# Calculated values of density, bulk modulus and Poisson's ratio across crystals of space group Pm that contain oxygen

The table below collects the density, bulk modulus and Poisson's ratio for 7 crystals of space group Pm that contain oxygen. Every value comes from a MACE-MPA-0 calculation carried out in MACE 0.3.16.

| crystal | density (g/cm³) | bulk modulus (GPa) | Poisson's ratio |
|---|---|---|---|
| HfTi2TaO8 | 6.9 | 173.28 | 0.3020 |
| TiTaV2O8 | 5.7 | 166.77 | 0.3766 |
| Al2In2CdHgO8 | 6.7 | 139.98 | 0.3800 |
| GdYH2O4 | 5.6 | 111.83 | 0.2886 |
| Zr3Si4SnS2O14 | 4.2 | 109.83 | 0.3098 |
| CdSnH2O4 | 5.8 | 96.11 | 0.2748 |
| WPbO5 | 7.7 | 83.76 | 0.2608 |

Among the crystals listed, the highest Poisson's ratio belongs to Al2In2CdHgO8 (0.3800) and the lowest Poisson's ratio to WPbO5 (0.2608). Looking at the bulk modulus and the Poisson's ratio side by side, the two tend to increase together: a higher bulk modulus mostly comes with a higher Poisson's ratio. Set against Al2In2CdHgO8, HfTi2TaO8 breaks the pattern: with 173.28 GPa its bulk modulus is higher than the 139.98 GPa of Al2In2CdHgO8, but with 0.3020 its Poisson's ratio is lower than the 0.3800 of Al2In2CdHgO8.